This memo covers 12 crystals of space group I4/mmm. Their Fermi velocity, c-axis Drude plasma energy, formation energy and c-axis product of resistivity and mean free path were calculated with the unnamed code using PBEsol, and the results are tabulated below.

| crystal | mean Fermi velocity (×10⁵ m/s) | c-axis Drude plasma energy (eV) | formation energy (eV/atom) | c-axis product of resistivity and mean free path (×10⁻¹⁶ Ω m²) |
|---|---|---|---|---|
| RbO2 | 1.092 | 2.948 | −0.831 | 7.42 |
| V2Sn | 3.297 | 4.006 | −0.124 | 12.12 |
| CsN2 | 3.822 | 4.312 | −0.226 | 11.91 |
| RuMo2 | 4.064 | 6.834 | 0.231 | 6.16 |
| V2W | 4.313 | 6.668 | −0.058 | 5.85 |
| TiGe3 | 4.631 | 5.268 | −0.135 | 9.35 |
| Hf2Pd | 4.867 | 4.613 | −0.518 | 12.28 |
| Ta2W | 5.421 | 6.153 | −0.075 | 8.95 |
| Ta2PtRu | 5.721 | 4.946 | −0.483 | 12.62 |
| TaNbAl2 | 5.893 | 6.649 | −0.252 | 8.40 |
| Au3Pt | 8.746 | 7.210 | 0.034 | 9.66 |
| Cu2AgAu | 10.944 | 8.476 | 0.005 | 8.01 |

The data suggest that the formation energy is generally higher for crystals with a higher c-axis Drude plasma energy. Compare Ta2PtRu with V2Sn: c-axis Drude plasma energy 4.946 eV against 4.006 eV, formation energy −0.483 eV/atom against −0.124 eV/atom. Here the higher c-axis Drude plasma energy comes with a lower formation energy, contrary to the tendency. The formation energy ranges from −0.831 eV/atom for RbO2 to 0.231 eV/atom for RuMo2.